**Band gaps of crystals of space group R32 that contain oxygen**

Below are band gaps of 18 crystals of space group R32 that contain oxygen. We calculated them with SIESTA at the RPBE level. The geometries come from an earlier relaxation with PBEsol. The mean atomic mass follows directly from each formula.

```
crystal    band gap (eV)  mean atomic mass (u)
VMnO3               0.00                 30.78
VFeO3               0.00                 30.96
CuSnO3              0.00                 46.05
LaFe2BiO6           0.00                 55.56
VRuO3               0.00                 40.00
LiAgBi2O6           0.00                 62.88
BaNbAl2O6           0.00                 38.02
BaAl2SnO6           0.40                 40.60
CdSnO3              0.58                 55.82
ZnSnO3              1.36                 46.42
BaTiAl2O6           1.60                 33.52
GaInO3              1.76                 46.51
LiTa2AgO6           2.01                 57.27
MgSnO3              2.38                 38.20
BaZrAl2O6           3.10                 37.85
BaHfAl2O6           3.35                 46.58
AlGaO3              4.15                 28.94
LaLuAl2O6           5.02                 46.38
```

The series BaTiAl2O6 1.60 eV, BaZrAl2O6 3.10 eV, BaHfAl2O6 3.35 eV changes one element down a group. The band gap goes up with every step. Sorting by band gap does not bring any clear order into the mean atomic mass. The 7 crystals that contain aluminium have a mean band gap of 2.52 eV. The others average 0.74 eV.